Crystals of space group P4/nmm that contain sulfur: calculated band gap and lattice parameter a

The table below lists the calculated band gap and lattice parameter a of 6 crystals of space group P4/nmm that contain sulfur. All values were obtained with LDA in the unnamed code.

| crystal | band gap (eV) | a (Å) |
|---|---|---|
| LiBiSO | 1.5 | 3.849 |
| LiLaSO | 3.0 | 3.938 |
| LaFeAsS | 0.0 | 4.046 |
| LaBiS2O | 0.8 | 3.975 |
| LiTlSO | 0.0 | 3.869 |
| ZrSO | 0.5 | 3.543 |

Among these crystals, LaFeAsS has the largest lattice parameter a at 4.046 Å, while ZrSO has the smallest at 3.543 Å. The band gap does not follow the lattice parameter a in any evident way across this set. Of the entries, 3 crystals contain lanthanum, and their mean lattice parameter a is 3.986 Å, whereas the remaining crystals average 3.754 Å. Calculations with LDA generally underestimate band gaps compared with measured ones.